**Maximum shift of a host atom and maximum atomic spin moment for a set of point defects in crystals that contain bromine**

For 20 point defects in crystals that contain bromine, maximum shift of a host atom and maximum atomic spin moment were computed at the r2SCAN level using VASP and are summarized in the table.

```json
[
  {"crystal": "LiBr", "crystal structure": "wurtzite", "defect": "Br interstitial, cell of 37 atoms", "max. shift of a host atom (Å)": 1.36, "max. spin moment of an atom (μB)": 0.35},
  {"crystal": "Cs2ScCoBr6", "crystal structure": "P-3m1", "defect": "Br vacancy, cell of 29 atoms", "max. shift of a host atom (Å)": 0.31, "max. spin moment of an atom (μB)": 1.97},
  {"crystal": "CsCaBr3", "crystal structure": "P6_3/mmc", "defect": "Br vacancy, cell of 29 atoms", "max. shift of a host atom (Å)": 0.30, "max. spin moment of an atom (μB)": 0.07},
  {"crystal": "K4Br2O", "crystal structure": "I4/mmm", "defect": "K vacancy (14-fold site), cell of 34 atoms", "max. shift of a host atom (Å)": 0.28, "max. spin moment of an atom (μB)": 0.21},
  {"crystal": "KBr", "crystal structure": "CsCl type", "defect": "H interstitial, cell of 33 atoms", "max. shift of a host atom (Å)": 0.26, "max. spin moment of an atom (μB)": 0.31},
  {"crystal": "Mg4AsBr3Cl2", "crystal structure": "P-62m", "defect": "Mg vacancy (next to 2 As and 3 Br), cell of 29 atoms", "max. shift of a host atom (Å)": 0.23, "max. spin moment of an atom (μB)": 0.36},
  {"crystal": "Cs2PtBr6", "crystal structure": "Fm-3m", "defect": "Br vacancy, cell of 35 atoms", "max. shift of a host atom (Å)": 0.20, "max. spin moment of an atom (μB)": 0.48},
  {"crystal": "PbHBrO", "crystal structure": "Pnma", "defect": "Pb-on-Br antisite, cell of 32 atoms", "max. shift of a host atom (Å)": 0.14, "max. spin moment of an atom (μB)": 0.72},
  {"crystal": "Cs2SnI4BrCl", "crystal structure": "I4mm", "defect": "Cl interstitial, cell of 37 atoms", "max. shift of a host atom (Å)": 0.14, "max. spin moment of an atom (μB)": 0.20},
  {"crystal": "CaBr2", "crystal structure": "P4_2/mnm", "defect": "Br vacancy, cell of 23 atoms", "max. shift of a host atom (Å)": 0.13, "max. spin moment of an atom (μB)": 0.05},
  {"crystal": "RbBr", "crystal structure": "rock salt", "defect": "Rb vacancy, cell of 31 atoms", "max. shift of a host atom (Å)": 0.12, "max. spin moment of an atom (μB)": 0.09},
  {"crystal": "Cs2ZrI3Br3", "crystal structure": "R3m", "defect": "Cs vacancy (site 2 of 2), cell of 35 atoms", "max. shift of a host atom (Å)": 0.11, "max. spin moment of an atom (μB)": 0.06},
  {"crystal": "Na3BrCl2", "crystal structure": "I4/mmm", "defect": "Na vacancy (next to 4 Br and 2 Cl), cell of 29 atoms", "max. shift of a host atom (Å)": 0.11, "max. spin moment of an atom (μB)": 0.15},
  {"crystal": "Rb2TeBr6", "crystal structure": "Fm-3m", "defect": "Br interstitial, cell of 37 atoms", "max. shift of a host atom (Å)": 0.09, "max. spin moment of an atom (μB)": 0.40},
  {"crystal": "SrHBr", "crystal structure": "P4/nmm", "defect": "Br vacancy, cell of 23 atoms", "max. shift of a host atom (Å)": 0.07, "max. spin moment of an atom (μB)": 0.03},
  {"crystal": "CsK3IBr3", "crystal structure": "Pm-3m", "defect": "Cs vacancy, cell of 31 atoms", "max. shift of a host atom (Å)": 0.07, "max. spin moment of an atom (μB)": 0.10},
  {"crystal": "Li6BrClO2", "crystal structure": "P4/mmm", "defect": "Br vacancy, cell of 39 atoms", "max. shift of a host atom (Å)": 0.04, "max. spin moment of an atom (μB)": 0.01},
  {"crystal": "K2BrCl", "crystal structure": "P4/mmm", "defect": "Br vacancy, cell of 31 atoms", "max. shift of a host atom (Å)": 0.03, "max. spin moment of an atom (μB)": 0.01},
  {"crystal": "Na6BrClO2", "crystal structure": "Fm-3m", "defect": "Br vacancy, cell of 39 atoms", "max. shift of a host atom (Å)": 0.01, "max. spin moment of an atom (μB)": 0.02},
  {"crystal": "Cs2BrCl", "crystal structure": "P4/mmm", "defect": "Br vacancy, cell of 31 atoms", "max. shift of a host atom (Å)": 0.01, "max. spin moment of an atom (μB)": 0.01}
]
```

- Crystals with a larger maximum atomic spin moment tend to have a larger maximum shift of a host atom.
- Compared with the Br vacancy in CsCaBr3, the Br interstitial in Rb2TeBr6 has a larger maximum atomic spin moment (0.40 μB against 0.07 μB), while its maximum shift of a host atom is smaller (0.09 Å against 0.30 Å).
- Another exception concerns the Pb-on-Br antisite in PbHBrO and the K vacancy in K4Br2O. Although the Pb-on-Br antisite in PbHBrO has the larger maximum atomic spin moment of the two (0.72 μB against 0.21 μB), the maximum shift of a host atom of the Pb-on-Br antisite in PbHBrO is smaller (0.14 Å against 0.28 Å).